The following values are calculated, not measured: band gap and mean nearest-neighbour distance for 9 crystals that contain magnesium, obtained with SOGGA in VASP.

| crystal | structure | band gap (eV) | mean nearest-neighbour distance (Å) |
|---|---|---|---|
| MgBi2O6 | Cmmm | 0.0 | 2.08 |
| MgBi2O6 | P-42_1m | 0.0 | 2.07 |
| MgBi2O6 | P4_2/mnm | 0.2 | 2.08 |
| MgHg2PbTe4 | R3m | 0.3 | 2.83 |
| MgHgTe2 | P-4m2 | 0.6 | 2.79 |
| Mg2GaAgSe4 | I-42m | 1.4 | 2.47 |
| MgTe | zinc blende | 2.3 | 2.78 |
| MgSe | zinc blende | 2.5 | 2.57 |
| MgCN2 | R-3m | 3.6 | 1.47 |

For MgHg2PbTe4 the mean nearest-neighbour distance is 2.83 Å, and for MgTe it is 2.78 Å, so the two are close. Their band gaps, however, are 0.3 eV and 2.3 eV. The band gap does not follow the mean nearest-neighbour distance in any recognisable pattern here. For the 3 crystals that contain oxygen, the band gap averages 0.1 eV. The remaining crystals average 1.8 eV.